**The band gap and density of crystals that contain magnesium**

Using VASP 6.6.1 and r2SCAN, I worked out the band gap and density of 15 crystals that contain magnesium. The results are gathered in the table.

| crystal | band gap (eV) | density (g/cm³) |
|---|---|---|
| MgSiO3 (C2/c) | 5.48 | 3.110 |
| Mg2TeS (I-42d) | 3.12 | 3.135 |
| Mg4Ga2Ag2Se7S (Pm) | 2.14 | 4.282 |
| Mg6CdO7 (I4/mmm) | 2.06 | 4.390 |
| Mg3Zn2CdO6 (Cm) | 2.05 | 4.553 |
| Mg5Zn2O7 (Immm) | 3.30 | 4.599 |
| MgZnSiGeN4 (P1) | 3.48 | 4.661 |
| MgTe (NiAs type) | 1.36 | 4.803 |
| MgZnSn2As4 (Aem2) | 0.20 | 4.903 |
| MgZnPbSe3 (P3m1) | 1.37 | 5.159 |
| KLaMgMoO6 (F-43m) | 2.32 | 5.354 |
| MgPbSeS (P4/mmm) | 0.00 | 5.886 |
| MgTiGaIr (F-43m) | 1.26 | 9.296 |
| MgAgAuSn (F-43m) | 0.00 | 9.661 |
| MgHg3O4 (Pmmm) | 0.00 | 10.555 |

The densities range from 3.110 g/cm³ for MgSiO3 up to 10.555 g/cm³ for MgHg3O4. The band gap and the density largely move against each other: the larger the one, the lower the other, as a rule. The rule does not hold for MgZnSiGeN4 compared with Mg4Ga2Ag2Se7S. Its band gap is larger (3.48 eV versus 2.14 eV), but its density is higher (4.661 g/cm³ versus 4.282 g/cm³).